**Crystals that contain tellurium: longitudinal speed of sound and shear modulus**

We calculated the longitudinal speed of sound and shear modulus of 15 crystals that contain tellurium. The method was MACE-MPA-0, and the program was MACE. The mean atomic mass is not a calculated result. It follows directly from the chemical formula.

| crystal | structure | mean atomic mass (u) | longitudinal speed of sound (km/s) | shear modulus (GPa) |
|---|---|---|---|---|
| FeTeS | P2_1/c | 72 | 4.84 | 57.6 |
| Mg3ZnTeS3 | Amm2 | 45 | 4.82 | 15.5 |
| Si2TeO3 | C2 | 39 | 4.50 | 26.2 |
| La4Te3SO4 | Cm | 86 | 3.97 | 20.3 |
| Cu2HgSiTe3Se | Cm | 102 | 3.43 | 19.2 |
| BaTe | rock salt | 132 | 3.36 | 18.9 |
| PdPt3Te7Se | P1 | 139 | 3.33 | 25.1 |
| Cd4Te2SeS | Pm | 102 | 3.27 | 13.7 |
| MgSnPbTe3 | P3m1 | 122 | 3.27 | 21.1 |
| LiAgTe | half-Heusler | 81 | 3.12 | 13.2 |
| AlCd2AgTe4 | Amm2 | 109 | 3.11 | 11.6 |
| Pb5Te4Se | R-3m | 163 | 2.92 | 20.8 |
| Bi2SbAs5Te6 | Pm | 120 | 2.71 | 14.3 |
| LiInTe2 | P3m1 | 94 | 2.69 | 9.6 |
| Cs8TeSeS2 | C2/m | 111 | 2.63 | 7.0 |

There is a tendency for shear modulus and longitudinal speed of sound to move in the same direction. Crystals with a higher shear modulus mostly show a higher longitudinal speed of sound. PdPt3Te7Se and Mg3ZnTeS3 run against this trend. PdPt3Te7Se has the higher shear modulus (25.1 GPa against 15.5 GPa). Yet its longitudinal speed of sound is lower, at 3.33 km/s against 4.82 km/s. The shear modulus of FeTeS is the highest in this set, at 57.6 GPa. At the other end, Cs8TeSeS2 has a shear modulus of 7.0 GPa. These calculations say nothing about whether all the crystals can be made. A few of them exist only on paper.